## Results for crystals of four elements: effective electron mass and volume per atom

Below are the calculated effective electron mass and volume per atom of 13 crystals of four elements. The calculations used PBEsol as implemented in VASP. Calculations of this kind do not show whether all of these crystals can be made, and some of them exist only on paper.

```
crystal      structure  electron mass (mₑ)  volume per atom (Å³)
SiGeSn2O8         Pmmm               0.220                10.513
TiSi2GeO8         P3m1               4.250                19.634
Mg5HgSe5S           Cm               0.163                25.953
KGe2BiO6         I-42m               0.580                10.972
CaZnAsF         P4/nmm               0.235                16.980
Ba3Sn4PbO12       Pmm2               0.345                13.997
ZrSi3Sn2O12         P1               0.632                14.805
K2LiSbI6         Fm-3m               0.334                40.062
KLaGeO4         P4/nmm               0.384                13.537
Al2GaCu3O6        C2/m               0.599                10.264
GaTlBi2O6        P-6m2               3.287                14.828
Rb4ZnAsP           R3m               0.246                38.389
NaTiAgO3          C2/c               0.524                13.181
```

Knowing the volume per atom of a crystal in this set says little about its effective electron mass.